## Table of maximum zone-centre phonon frequency without LO shift, elastic constant C44 and Young's modulus for crystals that contain silver

Below are the maximum zone-centre phonon frequency without LO shift, elastic constant C44 and Young's modulus of 13 crystals that contain silver. The values come from PBEsol calculations done in Quantum ESPRESSO 7.5, not from measurement.

```
crystal             max. phonon at Γ, no LO shift (cm⁻¹)  C44 (GPa)  Young's modulus (GPa)
Li2InAg (F-43m)                                    358.9       42.3                   58.1
AgI (wurtzite)                                     124.3        5.4                   18.0
AlAgTe2 (P-4m2)                                    339.8       21.4                   44.1
Al3Ag (P-6m2)                                      301.8       32.4                   94.3
CuAg7 (Fm-3m)                                      198.2       63.4                  112.9
ScAgS2 (R-3m)                                      289.6        2.0                   37.6
Li2AgAu (Heusler)                                  404.1       41.7                   43.7
AgRu (P4/mmm)                                      217.0       81.8                  169.1
AgBr (rock salt)                                    87.9        6.8                   29.9
Ag3Au (Cu3Au type)                                 174.4       54.1                   99.7
LaAg (CsCl type)                                   103.4       23.9                   39.1
ZnAg2SnS4 (I-42m)                                  332.0       25.9                   51.3
GaInAg2O4 (P-3m1)                                  659.9       12.8                   99.8
```

In most cases, the crystal with the higher Young's modulus also has the higher elastic constant C44. An example that does not fit is GaInAg2O4, whose Young's modulus (99.8 GPa) is higher than that of Li2AgAu (43.7 GPa), although its elastic constant C44 (12.8 GPa) is lower than that of Li2AgAu (41.7 GPa).